### Data set: maximum zone-centre phonon frequency without LO shift, minimum direct gap, volume per atom and density of crystals of three elements

The table below covers 7 crystals of three elements and gives the maximum zone-centre phonon frequency without LO shift, minimum direct gap, volume per atom and density of each. HSEsol calculations in the unnamed code supply every value.

```
crystal	max. phonon at Γ, no LO shift (cm⁻¹)	minimum direct gap (eV)	volume per atom (Å³)	density (g/cm³)
SrNiCl6 (R-3m)	374.10	1.3	24.20	3.080
MgCdS2 (P4/mmm)	282.60	2.5	18.59	4.485
InAgO2 (R-3m)	637.94	2.6	14.35	7.370
LaLuSe3 (Pnma)	211.65	2.8	26.69	6.854
AlCuO2 (P6_3/mmc)	886.67	3.9	9.73	5.228
LaLuO3 (Pnma)	647.01	6.4	14.30	8.402
ZrSiO4 (I4_1/amd)	1037.20	6.9	10.69	4.744
```

The minimum direct gap ranges from 1.3 eV for SrNiCl6 to 6.9 eV for ZrSiO4. The data show a tendency for the minimum direct gap to follow the maximum zone-centre phonon frequency without LO shift, so crystals with a higher maximum zone-centre phonon frequency without LO shift mostly show a larger minimum direct gap. The tendency does not hold for SrNiCl6 and LaLuSe3. Although SrNiCl6 has a higher maximum zone-centre phonon frequency without LO shift (374.10 cm⁻¹, against 211.65 cm⁻¹ for LaLuSe3), its minimum direct gap of 1.3 eV is smaller than the 2.8 eV of LaLuSe3. InAgO2 and LaLuO3 match closely in maximum zone-centre phonon frequency without LO shift (637.94 cm⁻¹ against 647.01 cm⁻¹) and still differ clearly in minimum direct gap (2.6 eV against 6.4 eV). The mean minimum direct gap is 5.0 eV among the 4 crystals that contain oxygen and 2.2 eV among the others.